**The calculated maximum atomic spin moments of a set of crystals of two elements**

Using RPBE in PySCF, we calculated the maximum atomic spin moments of 12 crystals of two elements, and the results are collected in the table below. The structures used here come from an earlier relaxation with PBEsol, a different method from the one used for the values. The mean atomic mass needs no calculation of this kind, as it follows from the formula alone.

| crystal | mean atomic mass (u) | max. spin moment of an atom (μB) |
|---|---|---|
| MnS2 (Pa-3) | 39.7 | 1.267 |
| CoAg (P4/mmm) | 83.4 | 1.814 |
| EuS (rock salt) | 92.0 | 7.053 |
| Gd2O3 (P-3m1) | 72.5 | 6.984 |
| FeSb (Cmcm) | 88.8 | 1.790 |
| FeO (rock salt) | 35.9 | 3.738 |
| CrSb (NiAs type) | 86.9 | 3.261 |
| CoAg3 (Cu3Au type) | 95.6 | 1.835 |
| MnTe2 (Pa-3) | 103.4 | 2.845 |
| Co3Ag (Cu3Au type) | 71.2 | 1.732 |
| DyAl2 (cubic Laves) | 72.2 | 5.046 |
| FeCo (CsCl type) | 57.4 | 2.884 |

Plotting the maximum atomic spin moment against the mean atomic mass for these crystals would give a scatter with no clear trend. Gd2O3 (72.5 u) and Co3Ag (71.2 u) are a near match in mean atomic mass. In maximum atomic spin moment, however, they stand well apart, at 6.984 μB and 1.732 μB.